Data on crystals of two elements: Young's modulus, longitudinal speed of sound and transverse speed of sound

Calculated with SCAN in VASP 6.6.1, the Young's modulus, longitudinal speed of sound and transverse speed of sound of 10 crystals of two elements are set out below.

| crystal | structure | Young's modulus (GPa) | longitudinal speed of sound (km/s) | transverse speed of sound (km/s) |
|---|---|---|---|---|
| KI | rock salt | 17.7 | 2.68 | 1.49 |
| MgAu3 | Cu3Au type | 65.8 | 3.31 | 1.23 |
| RbF | rock salt | 38.1 | 3.63 | 1.93 |
| CaPd | CsCl type | 48.8 | 4.08 | 1.76 |
| AlSb | wurtzite | 80.4 | 4.85 | 2.75 |
| HfRu | CsCl type | 288.5 | 5.10 | 2.82 |
| AlAs | wurtzite | 110.8 | 6.04 | 3.44 |
| HfN | rock salt | 423.4 | 6.06 | 3.46 |
| HfO2 | P4_2/mnm | 296.3 | 6.43 | 3.47 |
| ZrN | rock salt | 390.8 | 8.07 | 4.63 |

Of the crystals listed, HfN has the highest Young's modulus (423.4 GPa) and KI the lowest Young's modulus (17.7 GPa). On the whole, a higher Young's modulus goes with a higher longitudinal speed of sound. MgAu3 is an exception: its Young's modulus is higher than that of RbF (65.8 GPa against 38.1 GPa), yet its longitudinal speed of sound is lower (3.31 km/s against 3.63 km/s). For the 3 crystals that contain hafnium, the Young's modulus averages 336.1 GPa. The remaining entries average 107.5 GPa.